Crystals of space group P-3m1 and their mean nearest-neighbour distance and shear modulus

Below you'll find mean nearest-neighbour distance and shear modulus for 12 crystals of space group P-3m1. These are calculated values. I used SevenNet with SevenNet-l3i5.

```
crystal,mean nearest-neighbour distance (Å),shear modulus (GPa)
Rb3Ta2NbO9,2.205,112.8
La3Al2GaO9,2.066,106.6
Hf2NbO6,2.191,96.4
Ba3TiSn2O9,2.216,92.4
HfW2C3,2.198,85.9
TiV2MoN4,2.111,68.8
ZrAlN2,2.177,65.7
Ba3Nb2PbO9,2.205,37.3
Co2NiPdSn4,2.585,22.7
Cd2HgF6,2.378,22.6
ZnCd2F6,2.250,18.9
SrMg2Bi2,3.075,11.5
```

There is a rough inverse trend. A higher shear modulus mostly comes with a smaller mean nearest-neighbour distance. The trend breaks for Rb3Ta2NbO9 and TiV2MoN4. Their shear moduli are 112.8 GPa and 68.8 GPa, their mean nearest-neighbour distances 2.205 Å and 2.111 Å. So Rb3Ta2NbO9 has the higher shear modulus but a larger mean nearest-neighbour distance. La3Al2GaO9 has the smallest mean nearest-neighbour distance here, 2.066 Å. At the other end is SrMg2Bi2, with 3.075 Å.